Table of ionisation energy and band gap for films with (100) faces

Calculated values of the ionisation energy and band gap follow for 14 films with (100) faces. The method is HSE06@PBE, and the program is GPAW. The geometries come from an earlier relaxation with PBE.

| crystal | crystal structure | film | ionisation energy (eV) | band gap (eV) |
|---|---|---|---|---|
| KClO3(100) | Pnma | 20.7 Å | 7.64 | 6.909 |
| NbGaO4(100) | Cmmm | 13.1 Å | 8.69 | 3.115 |
| GaAlAs2(100) | P-4m2 | 18.3 Å | 5.48 | 1.601 |
| HfO2(100) | Pca2_1 | 5.3 Å | 8.51 | 5.891 |
| InHO2(100) | Pmn2_1 | 16.7 Å | 7.75 | 3.078 |
| Mg2ClF3(100) | – | 9 Å, Cl at the surface | 8.22 | 4.677 |
| Ga4InP5(100) | Imm2 | 7.9 Å | 5.78 | 1.973 |
| AlGaO3(100) | C2/m | 17.9 Å | 8.44 | 4.805 |
| Al2Ga3SbN6(100) | – | 10 Å, Sb at the surface | 5.85 | 3.291 |
| MgZn2SeS2(100) | I-4m2 | 8.0 Å | 6.73 | 3.309 |
| AlGa2SbP2(100) | I-4m2 | 8.1 Å | 5.10 | 1.294 |
| ZnSO4(100) | I-4 | 5.0 Å | 9.64 | 6.141 |
| Al2Ga3As5(100) | Imm2 | 4.1 Å | 5.82 | 2.380 |
| Al4N3F3(100) | C2 | 4.1 Å | 5.29 | 1.599 |

In most cases, a crystal whose ionisation energy is higher also has a larger band gap. Compare NbGaO4(100) with KClO3(100): the ionisation energy is 8.69 eV and 7.64 eV, so NbGaO4(100) has the higher ionisation energy. The band gap of NbGaO4(100) (3.115 eV) is nevertheless smaller than that of KClO3(100) (6.909 eV). KClO3(100) and InHO2(100) have nearly the same ionisation energy (7.64 eV and 7.75 eV) but clearly different values of band gap (6.909 eV and 3.078 eV).